**Density and volume per atom for a set of crystals of space group C2/m that contain ruthenium**

This table gives the density and volume per atom of 11 crystals of space group C2/m that contain ruthenium, as obtained from PET-MAD-S 1.6 calculations carried out in UPET. The mean atomic mass is given for reference. It depends only on the formula and was not computed.

```
crystal      density (g/cm³)  mean atomic mass (u)  volume per atom (Å³)
SrHfRu4Si4              7.98                  78.3                  16.3
Ir5Ru                  20.78                 177.0                  14.1
IrRu                   17.50                 146.6                  13.9
Al4RuOs                 7.99                  66.5                  13.8
RuOs                   17.54                 145.6                  13.8
Al6CuRu2                5.73                  47.5                  13.8
RhRu                   12.49                 102.0                  13.6
Ta2Co3IrRu2            14.47                 116.6                  13.4
Al5Cu3Ru2               6.75                  52.8                  13.0
HfRu3N4                10.85                  67.2                  10.3
ZrRu3N4                 9.18                  56.3                  10.2
```

At the two ends of the range in density are Ir5Ru, with 20.78 g/cm³, and Al6CuRu2, with 5.73 g/cm³. Looking down the table, one sees that the mean atomic mass mostly follows the density: crystals with a higher density usually have a higher mean atomic mass. The trend does not hold for ZrRu3N4 and SrHfRu4Si4. Although ZrRu3N4 has the higher density of the two (9.18 g/cm³ against 7.98 g/cm³), its mean atomic mass is lower than that of SrHfRu4Si4 (56.3 u against 78.3 u). SrHfRu4Si4 is less dense than ZrRu3N4 despite its heavier atoms. The reason is the volume per atom, 16.3 Å³ compared with 10.2 Å³, and because density is mean atomic mass divided by this volume, nothing else is needed to explain it. Averaged over the 3 crystals that contain iridium, the density is 17.58 g/cm³. For the others, the mean is 9.81 g/cm³.